## Computed Debye temperature and maximum zone-centre phonon frequency without LO shift of selected crystals of space group R-3m

Listed below are 8 crystals of space group R-3m together with their Debye temperature and maximum zone-centre phonon frequency without LO shift. All values were obtained from LDA calculations performed in SIESTA.

```
crystal   elastic Debye temperature (K)  max. phonon at Γ, no LO shift (cm⁻¹)
SrPbSe2                             231                                   149
CuPdO2                              399                                   639
InAuO2                              249                                   645
Sb                                  229                                   142
MgPbSe2                             258                                   233
Ti3Pb2S2                            277                                   448
Ag3Au2                              204                                   194
CaPbSe2                             253                                   207
```

Values of the Debye temperature lie between 204 K, for Ag3Au2, and 399 K, for CuPdO2. Crystals with a higher Debye temperature tend to have a higher maximum zone-centre phonon frequency without LO shift as well, although the relation is not strict.

MgPbSe2 and InAuO2 run against the tendency: with a Debye temperature of 258 K against 249 K, MgPbSe2 has the higher Debye temperature, whereas its maximum zone-centre phonon frequency without LO shift, 233 cm⁻¹ against 645 cm⁻¹, is lower. Along the series MgPbSe2 258 K, CaPbSe2 253 K, SrPbSe2 231 K, in which one element is replaced by the next one down its group, the Debye temperature decreases at each step. Although their Debye temperature is almost equal, 249 K for InAuO2 and 253 K for CaPbSe2, the maximum zone-centre phonon frequency without LO shift differs markedly: 645 cm⁻¹ against 207 cm⁻¹.